Calculations with MACE-MPA-0+D3(BJ) in MACE 0.3.16 give the Debye temperature and minimum optical phonon frequency for each of the 11 crystals that contain oxygen in the table.

| crystal | elastic Debye temperature (K) | min. optical phonon at Γ (cm⁻¹) |
|---|---|---|
| Y2Se2O (Pnma) | 283.01 | 29 |
| YGaO3 (P3m1) | 360.74 | 103 |
| Si3SnO8 (C2) | 365.42 | 74 |
| Ce3TiO8 (C2/m) | 411.47 | -215 |
| ScInO3 (R-3c) | 424.36 | -159 |
| Ce3ZrO8 (P4/mmm) | 457.21 | 64 |
| Li2TaNbO6 (Pmm2) | 482.58 | 75 |
| Ce2AlGaO6 (R-3) | 496.76 | 40 |
| SrCaSn2O6 (Fm-3m) | 546.74 | -222 |
| Zr3GeO8 (C2/m) | 579.92 | 46 |
| MgTiO3 (C2/m) | 654.32 | 125 |

Sorting the crystals by Debye temperature leaves the minimum optical phonon frequency without any clear order, so the two appear unrelated in this set.

When the table lists a phonon frequency below zero, that frequency is in fact imaginary, which tells us that the structure is not stable in this form. Whether every crystal here can be made is not something these calculations answer, and some exist only on paper.